Calculated maximum shift of a host atom and outward shift of the neighbours of germanium vacancies in crystals that contain germanium

For 13 germanium vacancies in crystals that contain germanium, maximum shift of a host atom and outward shift of the neighbours were computed at the PET-OMat-S level using UPET 0.3.1 and are summarized in the table.

```
crystal    crystal structure                                                                               defect  max. shift of a host atom (Å)  mean outward shift of neighbours (Å)
Si3Ge4Sn                  Pm                                 Ge vacancy (next to 3 Ge and 1 Si), cell of 31 atoms                          2.061                                -0.581
Si4Ge5Sn3               P3m1                                           Ge vacancy (site 5 of 5), cell of 35 atoms                          0.497                                -0.464
SiGe4                  I-4m2                                           Ge vacancy (site 1 of 5), cell of 49 atoms                          0.393                                -0.377
Si5Ge3                  Pmm2  Ge vacancy (site 1 of 2), +1.5% biaxial strain in the (001) plane, cell of 31 atoms                          0.356                                -0.299
SiGe                    P2_1                                           Ge vacancy (site 5 of 8), cell of 31 atoms                          0.478                                -0.270
Si9Ge                    R3m                                                         Ge vacancy, cell of 39 atoms                          0.295                                -0.215
Si3Ge7Sn2               P3m1                                           Ge vacancy (site 3 of 7), cell of 35 atoms                          0.508                                -0.184
Si4Ge3Sn                P3m1                                           Ge vacancy (site 2 of 3), cell of 31 atoms                          0.225                                -0.163
Ge11Pb                  P3m1                                          Ge vacancy (site 5 of 11), cell of 47 atoms                          0.447                                -0.150
HfFeGe                 P-62m                                 Ge vacancy (next to 6 Fe and 3 Hf), cell of 26 atoms                          0.432                                -0.129
LaMn2Ge2              I4/mmm                                                         Ge vacancy, cell of 24 atoms                          0.101                                -0.090
ScFeGe                 P-62m                                 Ge vacancy (next to 3 Fe and 6 Sc), cell of 26 atoms                          0.146                                -0.001
GeO2                P4_2/mnm                                                         Ge vacancy, cell of 47 atoms                          0.101                                 0.076
```

Mean maximum shift of a host atom: 0.823 Å for the 4 crystals that contain tin, 0.305 Å for the rest. In most cases the outward shift of the neighbours is smaller where the maximum shift of a host atom is larger. The Ge vacancy in Si3Ge7Sn2 deviates from this trend: its maximum shift of a host atom (0.508 Å) exceeds that of the Ge vacancy in SiGe4 (0.393 Å), yet its outward shift of the neighbours (-0.184 Å) is larger than that of the Ge vacancy in SiGe4 (-0.377 Å).